### Volume per atom, density and minimum direct gap of crystals of two elements

The table holds calculated volume per atom, density and minimum direct gap of 6 crystals of two elements. Method: PW91. Program: GPAW. The mean atomic mass follows directly from the formula. It was not calculated.

| crystal | structure | volume per atom (Å³) | density (g/cm³) | minimum direct gap (eV) | mean atomic mass (u) |
|---|---|---|---|---|---|
| CaO | rock salt | 14.09 | 3.31 | 4.1 | 28.0 |
| AlN | wurtzite | 10.67 | 3.19 | 4.1 | 20.5 |
| GaN | rock salt | 9.80 | 7.09 | 2.2 | 41.9 |
| GaP | R-3m | 21.34 | 3.92 | 1.1 | 50.3 |
| Si3Sn | R3m | 23.94 | 3.52 | 0.3 | 50.7 |
| SiGe3 | P3m1 | 22.90 | 4.46 | 0.2 | 61.5 |

Crystals with a larger minimum direct gap mostly have a lower mean atomic mass.